Here we summarize LDA calculations in GPAW 26.7.0 of the density, formation energy and density of states near the Fermi level for 13 crystals that contain rhodium.

| crystal | structure | density (g/cm³) | formation energy (eV/atom) | DOS within 0.2 eV of the Fermi level (states/eV per atom) |
|---|---|---|---|---|
| TiAgRhRu | F-43m | 10.464 | -0.0773 | 1.28 |
| NbCo2Rh | P4/mmm | 10.675 | -0.3473 | 0.85 |
| Cu3Rh | Cmmm | 10.401 | 0.0507 | 0.69 |
| YGaRh3 | cubic perovskite | 8.638 | -0.1268 | 0.96 |
| YRh2Ge2 | I4/mmm | 8.741 | -0.9432 | 0.47 |
| Rh2Bi | antifluorite | 12.239 | 0.1540 | 0.46 |
| Al3NiRhRu | P4mm | 7.638 | -0.8269 | 0.26 |
| RhPb | P6/mmm | 12.804 | -0.1034 | 0.36 |
| Co2NiRh | Pmm2 | 10.499 | 0.0506 | 1.11 |
| SrRh2P2 | I4/mmm | 6.737 | -0.9946 | 0.57 |
| Al3NiRhIr | P3m1 | 9.527 | -0.8589 | 0.52 |
| BaRh2Ge2 | I4/mmm | 8.084 | -0.7725 | 0.29 |
| Al3Ni2Rh | P-3m1 | 6.934 | -0.7859 | 0.53 |

There is a tendency for the formation energy and the density to rise together, so a higher formation energy usually comes with a higher density. The trend does not hold for Cu3Rh and NbCo2Rh. With 0.0507 eV/atom against -0.3473 eV/atom, Cu3Rh has the higher formation energy, and still its density, at 10.401 g/cm³, is lower than that of NbCo2Rh, at 10.675 g/cm³. Of all the crystals listed, RhPb has the highest density (12.804 g/cm³) and SrRh2P2 the lowest (6.737 g/cm³).